**Survey of ionisation energy and mean nearest-neighbour distance across films with (11-20) faces**

Calculations with PBE+D3(BJ) in SIESTA give the ionisation energy and mean nearest-neighbour distance of 16 films with (11-20) faces. The table collects the results.

```
crystal,crystal structure,film,ionisation energy (eV),mean nearest-neighbour distance (Å)
KCaCO3F(11-20),P-6m2,12.7 Å,5.6,1.781
Al2PN(11-20),R3m,8.6 Å,4.9,1.996
MgSnN2(11-20),R3m,6.8 Å,5.1,2.035
LuCuIN(11-20),P3m1,3.7 Å,4.0,2.068
SrCaF4(11-20),R-3m,4.0 Å,6.8,2.296
CdZnS2(11-20),R3m,8.0 Å,6.1,2.373
Li3As(11-20),P6/mmm,11.3 Å,3.8,2.438
ZnSe(11-20),wurtzite,11.9 Å,5.8,2.446
MgCdSeS(11-20),P3m1,8.3 Å,6.2,2.484
CdHgS2(11-20),P3m1,4.2 Å,6.0,2.496
AlGaSbAs(11-20),P3m1,6.3 Å,4.9,2.528
Cd2SeS(11-20),P3m1,4.3 Å,6.1,2.530
Ba2SO(11-20),R-3m,4.1 Å,3.2,2.579
In2AsP(11-20),R3m,6.4 Å,4.9,2.594
CdSe(11-20),wurtzite,6.4 Å,5.9,2.640
HgCdTe2(11-20),R3m,9.2 Å,5.0,2.800
```

In this table, the ionisation energy and the mean nearest-neighbour distance show no clear relation. At the top of the range lies HgCdTe2(11-20), with a mean nearest-neighbour distance of 2.800 Å. At the bottom lies KCaCO3F(11-20), with 1.781 Å. The crystals MgSnN2(11-20) and HgCdTe2(11-20) have almost equal ionisation energy (5.1 eV and 5.0 eV). Yet their mean nearest-neighbour distance is clearly different (2.035 Å and 2.800 Å).